**Computed density, Debye temperature, elastic constant C44 and Poisson's ratio for a set of crystals of space group R-3m**

The table below summarises the density, Debye temperature, elastic constant C44 and Poisson's ratio of 8 crystals of space group R-3m. All values were obtained from vdW-DF-cx calculations performed in SIESTA.

| crystal | density (g/cm³) | elastic Debye temperature (K) | C44 (GPa) | Poisson's ratio |
|---|---|---|---|---|
| K5ICl4 | 2.3 | 203 | 14 | 0.2664 |
| CuScO2 | 4.6 | 453 | 18 | 0.3574 |
| Ba2CuO2F | 5.0 | 194 | 15 | 0.3730 |
| CaZnTe2 | 5.4 | 218 | 22 | 0.3183 |
| Sn2SeS | 5.5 | 265 | 49 | 0.2588 |
| ScInN2 | 6.4 | 595 | 87 | 0.2573 |
| Pb2SeS | 7.8 | 215 | 49 | 0.2642 |
| HgPbTe2 | 8.9 | 138 | 18 | 0.3652 |

The Debye temperature and the Poisson's ratio broadly move in opposite directions: where the former is higher, the latter is usually lower. CuScO2 and Pb2SeS run counter to this tendency. The Debye temperature of CuScO2 (453 K) exceeds that of Pb2SeS (215 K), whereas the Poisson's ratio of CuScO2 (0.3574) is higher than that of Pb2SeS (0.2642). ScInN2 shows the highest Debye temperature of the set (595 K). At the other end lies HgPbTe2, with 138 K.